Calculated band gaps across crystals of space group R-3

The table lists the band gaps of 9 crystals of space group R-3, which we calculate with LAK in VASP 6.6.1. We take the crystal structures as relaxed with PBEsol and do not relax them again. We derive the mean atomic mass from the formula, not from the calculations.

<table>
<tr><th>crystal</th><th>mean atomic mass (u)</th><th>band gap (eV)</th></tr>
<tr><td>Na2MoSiO6</td><td>27</td><td>1.96</td></tr>
<tr><td>ScInB2O6</td><td>28</td><td>5.12</td></tr>
<tr><td>TiFeO3</td><td>30</td><td>0.00</td></tr>
<tr><td>MgRuO3</td><td>35</td><td>0.00</td></tr>
<tr><td>Mn3TeO6</td><td>39</td><td>0.58</td></tr>
<tr><td>Fe3TeO6</td><td>39</td><td>0.00</td></tr>
<tr><td>Li2NbBiO6</td><td>41</td><td>1.83</td></tr>
<tr><td>MgTiBi2O6</td><td>59</td><td>3.09</td></tr>
<tr><td>La4Hf3O12</td><td>68</td><td>5.04</td></tr>
</table>

The band gap does not follow the mean atomic mass in any clear way here.